## Crystals that contain tin: density, mean nearest-neighbour distance and formation energy

Take 14 crystals that contain tin. Their density, mean nearest-neighbour distance and formation energy, as listed below, were obtained from PBEsol calculations in Quantum ESPRESSO. The mean atomic mass is not a calculated result. It follows directly from the formula.

```
crystal      structure  density (g/cm³)  mean nearest-neighbour distance (Å)  formation energy (eV/atom)  mean atomic mass (u)
HfSnPb2O6         I4/m            9.894                               2.1763                      −2.031                    81
SiGeSn2O8          I-4            6.396                               1.7859                      −1.870                    39
La10Sn6ICl       P-31m            6.854                               3.2210                      −1.012                   126
SnPbSO2         P4/mmm            7.659                               2.3107                      −0.910                    78
ZrSnS4           P-4m2            4.458                               2.5104                      −0.836                    56
Sn2SeS3           R-3m            4.780                               2.5961                      −0.413                    69
CaSnBN          P4/nmm            4.441                               1.9340                      −0.396                    46
Nb3Sn            Pm-3n            9.088                               2.7057                      −0.216                    99
Ta12Si2GeSn       Fm-3           14.833                               2.6245                      −0.216                   151
CdHgSnTe4          I-4            6.670                               2.7996                      −0.182                   135
CuAgHgSnTe4        I-4            6.649                               2.6391                      −0.091                   125
GaIn2Ag12Sn     I4/mmm           10.257                               2.8796                      −0.042                   107
Si5Ge3Sn4           Cm            4.336                               2.4695                       0.192                    69
Sn5C3             Pmm2            6.758                               2.2782                       0.780                    79
```

The density and the mean atomic mass tend to move together. A higher density usually comes with a higher mean atomic mass. There can be exceptions. Compare HfSnPb2O6 with CdHgSnTe4. The density is 9.894 g/cm³ for HfSnPb2O6 and 6.670 g/cm³ for CdHgSnTe4. The mean atomic mass is 81 u for HfSnPb2O6 and 135 u for CdHgSnTe4. So here the trend breaks, since the mean atomic mass of HfSnPb2O6 is lower. Compare CdHgSnTe4 with HfSnPb2O6. The atoms of CdHgSnTe4 weigh more on average. But they have more room each: 33.51 Å³ versus 13.55 Å³. Since density is mass per atom over volume per atom, that volume wins out. So CdHgSnTe4 ends up less dense. CuAgHgSnTe4 and Sn5C3 almost match in density: 6.649 g/cm³ against 6.758 g/cm³. In mean atomic mass they differ clearly: 125 u against 79 u. Ta12Si2GeSn has the highest density here, 14.833 g/cm³. Si5Ge3Sn4 has the lowest, 4.336 g/cm³.